This table holds the defect formation energy, maximum shift of a host atom and outward shift of the neighbours that I calculated for 10 point defects in crystals that contain antimony. The calculations were done with rev-vdW-DF2 in VASP 6.6.1.

| crystal | crystal structure | defect | defect formation energy (eV) | max. shift of a host atom (Å) | mean outward shift of neighbours (Å) |
|---|---|---|---|---|---|
| GeSb2Te3S | R3m | Ge-on-Te antisite (next to 6 Sb), cell of 28 atoms | 1.19 | 0.5 | -0.176 |
| PtGeSb2Te5 | P3m1 | Sb vacancy (site 2 of 2), cell of 35 atoms | -0.43 | 0.2 | -0.114 |
| GeBi2Sb2Te7 | P-3m1 | Sb-on-Bi antisite, cell of 36 atoms | 0.23 | 0.1 | -0.050 |
| GeSb2S4 | R3m | Ge-on-Sb antisite (site 2 of 2), cell of 28 atoms | -0.12 | 0.1 | -0.033 |
| SnBiSbTe4 | R3m | Bi-on-Sn antisite, cell of 28 atoms | 0.66 | 0.1 | 0.013 |
| Ge2Sb2Te5 | P-3m1 | Te-on-Sb antisite, cell of 36 atoms | 0.92 | 0.1 | 0.037 |
| SnSb2Te4 | R-3m | Te-on-Sn antisite, cell of 28 atoms | 1.41 | 0.1 | 0.048 |
| Sb4Se3S3 | P2_1/m | Sb vacancy (next to 5 S and 1 Se), cell of 39 atoms | 2.93 | 0.7 | 0.082 |
| Ni2SbTe2 | P6_3/mmc | Te vacancy, cell of 29 atoms | 1.79 | 0.1 | 0.085 |
| Bi2Sb2Te3S3 | R3m | Bi vacancy (next to 6 S), cell of 29 atoms | 2.57 | 0.9 | 0.262 |

Of all the crystals, the Bi vacancy in Bi2Sb2Te3S3 has the largest outward shift of the neighbours, at 0.262 Å, and the Ge-on-Te antisite in GeSb2Te3S has the smallest, at -0.176 Å. Sorting by defect formation energy shows a tendency: the crystals with a higher defect formation energy mostly have a larger outward shift of the neighbours. An exception is the Ge-on-Te antisite in GeSb2Te3S: its defect formation energy (1.19 eV) is higher than that of the Ge-on-Sb antisite in GeSb2S4 (-0.12 eV), yet its outward shift of the neighbours (-0.176 Å) is smaller than that of the Ge-on-Sb antisite in GeSb2S4 (-0.033 Å). Here every defect is neutral, and the energies count atoms as exchanged with the pure elements.